Below are calculated density of states near the Fermi level, maximum atomic spin moment and degree of spin polarisation near the Fermi level for 7 crystals that contain selenium. The values come from LDA calculations run in PySCF 2.15.1. The crystal structures had been relaxed beforehand with rev-vdW-DF2. The mean atomic mass follows directly from the composition and is not a calculated quantity.

| crystal | structure | DOS within 0.2 eV of the Fermi level (states/eV per atom) | max. spin moment of an atom (μB) | mean atomic mass (u) | degree of spin polarisation (%) |
|---|---|---|---|---|---|
| MnFeSe2 | P-4m2 | 0.703 | 2.20 | 67.18 | 12.6 |
| FeNiSe2 | P-4m2 | 0.853 | 1.69 | 68.12 | 50.2 |
| FeWSeS3 | P3m1 | 0.470 | 1.67 | 69.14 | 47.5 |
| Zn2CrSe4 | P-42m | 0.382 | 2.29 | 71.23 | 100.0 |
| ReSnSe2S2 | P3m1 | 0.483 | 0.82 | 87.83 | 42.9 |
| HfVSnSe6 | P3m1 | 0.356 | 1.56 | 91.33 | 64.7 |
| VReSe4 | P-6m2 | 0.874 | 0.48 | 92.17 | 6.3 |

Where the degree of spin polarisation near the Fermi level is higher, the density of states near the Fermi level is usually lower. FeNiSe2 has a higher degree of spin polarisation near the Fermi level than ReSnSe2S2, 50.2 % against 42.9 %, but a higher density of states near the Fermi level, 0.853 states/eV per atom against 0.483 states/eV per atom. This runs against the trend. Of all entries, the degree of spin polarisation near the Fermi level is highest for Zn2CrSe4, at 100.0 %, and lowest for VReSe4, at 6.3 %.